For 13 crystals of two elements, the density, minimum optical phonon frequency and maximum zone-centre phonon frequency without LO shift were obtained from SevenNet-l3i5+D3(BJ) calculations carried out in SevenNet, and the results are compiled below.

| crystal | structure | density (g/cm³) | min. optical phonon at Γ (cm⁻¹) | max. phonon at Γ, no LO shift (cm⁻¹) |
|---|---|---|---|---|
| RbN3 | R-3m | 2.30 | 109 | 2186.6 |
| SnO2 | rutile | 6.73 | 99 | 743.7 |
| Se3Cl2 | P2_1/c | 4.12 | 24 | 291.6 |
| Sn3N4 | P6_3/m | 5.75 | 57 | 729.7 |
| BaCl2 | P-62m | 3.94 | 37 | 217.7 |
| InTe | P-6m2 | 5.76 | 19 | 191.4 |
| RuAs2 | Pnnm | 8.31 | 82 | 308.5 |
| GaP | wurtzite | 4.14 | 81 | 345.8 |
| Sc2O3 | R3m | 3.73 | 126 | 609.7 |
| HgS | P6_3mc | 7.41 | 15 | 289.9 |
| InSe | P6_3/mmc | 5.38 | 17 | 214.8 |
| PCl3 | P6_3 | 1.89 | 32 | 493.6 |
| As2Se3 | C2/m | 5.57 | 55 | 236.4 |

The minimum optical phonon frequencies range from 15 cm⁻¹ for HgS to 126 cm⁻¹ for Sc2O3. In most cases, the minimum optical phonon frequency is higher where the maximum zone-centre phonon frequency without LO shift is higher. An exception is provided by SnO2 and Sc2O3: SnO2 has the higher maximum zone-centre phonon frequency without LO shift (743.7 cm⁻¹ against 609.7 cm⁻¹), yet its minimum optical phonon frequency is lower (99 cm⁻¹ against 126 cm⁻¹).